Using VASP, the formation energy and net spin moment per atom of 10 crystals of space group I4/mcm were calculated with PBEsol. The results are tabulated below.

```
crystal,formation energy (eV/atom),net moment per atom (μB)
MnZnO3,-1.4546,0.000
MgMnO3,-2.0390,0.000
CaMnO3,-2.4043,0.000
SrMnO3,-2.3894,0.000
CaRuO3,-1.8948,0.071
Mn2C,0.0225,0.188
CrFe4SiB2,-0.3923,0.734
FeBi2,0.2650,0.770
MnCo2,0.2939,0.821
Co2Pd,0.4769,1.345
```

The 5 crystals that contain oxygen have a mean net spin moment per atom of 0.014 μB, against 0.772 μB for the remaining crystals. In general, the formation energy is higher where the net spin moment per atom is larger. An exception is seen for CaRuO3 and MnZnO3: CaRuO3 has the larger net spin moment per atom of the two (0.071 μB against 0.000 μB), yet its formation energy is lower (-1.8948 eV/atom against -1.4546 eV/atom).